## Data set of arsenic-doped crystals: substitution energy and distance to the site's neighbours

This table lists the substitution energy and distance to the site's neighbours of 15 arsenic-doped crystals. All values were calculated with MACE-MPA-0 in MACE 0.3.16.

```
crystal	crystal structure	defect	substitution energy (eV)	mean distance to neighbours (Å)
Zn3Al2S6	R3	As-doped, cell of 33 atoms	2.1	2.37
WTeSe	–	As-doped, sheet, cell of 36 atoms	0.6	2.54
HfSO	P2_13	As-doped, cell of 24 atoms	2.8	2.98
SnS2	–	As-doped, sheet, cell of 36 atoms	1.5	2.71
TaSiC2	P3m1	As-doped, cell of 36 atoms	-0.2	2.41
LaAlO3	R-3c	As-doped, cell of 40 atoms	9.8	2.25
TiSnSe3S	–	As-doped, sheet, cell of 36 atoms	0.9	2.45
MgTe	wurtzite	As-doped, cell of 36 atoms	0.9	2.55
SiN2	Pa-3	As-doped, cell of 24 atoms	3.9	1.97
InP	rock salt	As-doped, cell of 54 atoms	-0.1	2.83
GaAlP2	P-4m2	As-doped, cell of 32 atoms	0.2	2.45
GeSnSeS3	C2/m	As-doped, cell of 24 atoms	1.3	2.67
HgSe	R3m	As-doped, −1.2% biaxial strain in the (111) plane, cell of 32 atoms	0.8	2.58
Si7Ge	R3	As-doped, cell of 32 atoms	-0.1	2.48
Si5Ge	P2/m	As-doped, cell of 24 atoms	0.1	2.47
```

Of the crystals listed, As-doped LaAlO3 has the highest substitution energy (9.8 eV) and As-doped TaSiC2 the lowest (−0.2 eV). The substitution energy and the distance to the site's neighbours do not follow each other in any clear way here. Averaging the substitution energy over the 3 crystals that contain aluminium gives 4.0 eV. The same average over the other crystals gives 1.0 eV.

All defects are neutral, and their energies refer to atoms exchanged with the pure elements.